**Point defects in crystals that contain cobalt: distance to the site's neighbours, density of states near the Fermi level and maximum atomic spin moment**

The table below covers 11 point defects in crystals that contain cobalt and gives the distance to the site's neighbours, density of states near the Fermi level and maximum atomic spin moment of each. PBEsol calculations in VASP supply every value.

\begin{tabular}{lrrrrr}
\hline
crystal & crystal structure & defect & mean distance to neighbours (Å) & DOS within 0.4 eV of the Fermi level (states/eV per atom) & max. spin moment of an atom (μB) \\
\hline
FeCo3Ni3Pt & Pmm2 & 16.7\% Ir & 2.5539 & 1.22 & 2.7 \\
Fe9Co7 & Pm-3m & 5.56\% Mn & 2.4325 & 0.76 & 2.7 \\
Fe3Co2Ni3 & P-4m2 & 16.7\% Zn & 2.5095 & 0.92 & 2.6 \\
Co3Pd & P-6m2 & 25\% Pt & 2.5957 & 0.98 & 1.7 \\
CrAlCo2 & Heusler & Mo-doped, cell of 32 atoms & 2.4561 & 0.84 & 1.7 \\
CoPt & P4/mmm & 25\% Ir & 2.6241 & 1.31 & 1.7 \\
Co & fcc & 12.5\% Ni & 2.4480 & 1.13 & 1.6 \\
Co3S4 & Fd-3m & 16.7\% Al & 2.2546 & 0.59 & 1.1 \\
Co2Ge & Pnma & 12.5\% As & 2.4270 & 1.04 & 0.5 \\
LaCo2P2 & I4/mmm & 10\% Ni & 2.2283 & 0.77 & 0.5 \\
Fe2CoNiB4 & Pm & 25\% Ga & 2.2415 & 0.48 & 0.0 \\
\hline
\end{tabular}

In most cases, a crystal whose distance to the site's neighbours is larger also has a higher density of states near the Fermi level. Mo-doped CrAlCo2 and Co2Ge with 12.5% As run against this tendency: Mo-doped CrAlCo2 has the larger distance to the site's neighbours (2.4561 Å against 2.4270 Å), yet its density of states near the Fermi level is lower (0.84 states/eV per atom against 1.04 states/eV per atom). One more exception comes from Fe3Co2Ni3 with 16.7% Zn and Co with 12.5% Ni. Although Fe3Co2Ni3 with 16.7% Zn has the larger distance to the site's neighbours, 2.5095 Å compared with 2.4480 Å, its density of states near the Fermi level of 0.92 states/eV per atom is lower than the 1.13 states/eV per atom of Co with 12.5% Ni. The distance to the site's neighbours hardly separates Fe9Co7 with 5.56% Mn (2.4325 Å) from Co with 12.5% Ni (2.4480 Å), yet their densities of states near the Fermi level differ clearly, at 0.76 states/eV per atom and 1.13 states/eV per atom.